Table of minimum optical phonon frequency, maximum zone-centre phonon frequency without LO shift and band gap for crystals that contain phosphorus

None of the values in this table are measured. The minimum optical phonon frequency, maximum zone-centre phonon frequency without LO shift and band gap of these 8 crystals that contain phosphorus come from PBEsol+D3(BJ) calculations carried out in VASP.

```
crystal             min. optical phonon at Γ (cm⁻¹)  max. phonon at Γ, no LO shift (cm⁻¹)  band gap (eV)
In3AgP2Te2 (P-4m2)                             22.0                                   312           0.00
In3AuP2Te2 (P-4m2)                             11.5                                   310           0.00
GaBP2 (P-4m2)                                 159.8                                   687           0.16
MgGeP2 (I-42d)                                 92.2                                   396           1.22
AlP (wurtzite)                                 94.4                                   446           1.80
InBP2 (P-4m2)                                 109.3                                   650           0.00
AlBP2 (P-4m2)                                 173.5                                   678           0.42
Al4As3P (Amm2)                                 67.3                                   415           1.13
```

In this table there is no clear relation between minimum optical phonon frequency and band gap. The series AlBP2 0.42 eV, GaBP2 0.16 eV, InBP2 0.00 eV swaps one element for its heavier neighbour in the same group, and the band gap falls throughout. Keep in mind that PBEsol+D3(BJ) tends to give band gaps below the measured values.